Crystals of space group Pm-3n: calculated maximum zone-centre phonon frequency without LO shift, lattice parameter a, minimum optical phonon frequency and density

The table lists the maximum zone-centre phonon frequency without LO shift, lattice parameter a, minimum optical phonon frequency and density of 11 crystals of space group Pm-3n, calculated with MACE-MPA-0 in MACE 0.3.16.

```
crystal  max. phonon at Γ, no LO shift (cm⁻¹)  a (Å)  min. optical phonon at Γ (cm⁻¹)  density (g/cm³)
Cr3Si                                     351  4.500                           181.22            6.708
Cr3Ga                                     267  4.613                           143.94            7.635
Mn3Si                                     291  4.464                           102.20            7.201
TcW3                                      209  4.975                            79.12           17.512
Ta3Ir                                     205  5.142                            77.96           17.961
V3Pt                                      231  4.807                            75.80           10.402
TaW3                                      165  5.114                            75.76           18.188
TaMo3                                     156  5.097                            68.43           11.755
NbMo3                                     166  5.142                            68.30            9.302
V3Ir                                      214  4.754                            67.88           10.668
Ta3Sn                                     134  5.298                            60.10           14.777
```

Crystals with a higher maximum zone-centre phonon frequency without LO shift tend to have a smaller lattice parameter a, though not without exceptions. The tendency does not hold for Ta3Ir compared with TaMo3. With maximum zone-centre phonon frequency without LO shift values of 205 cm⁻¹ and 156 cm⁻¹, their lattice parameters a are 5.142 Å and 5.097 Å, so the lattice parameter a of Ta3Ir is larger.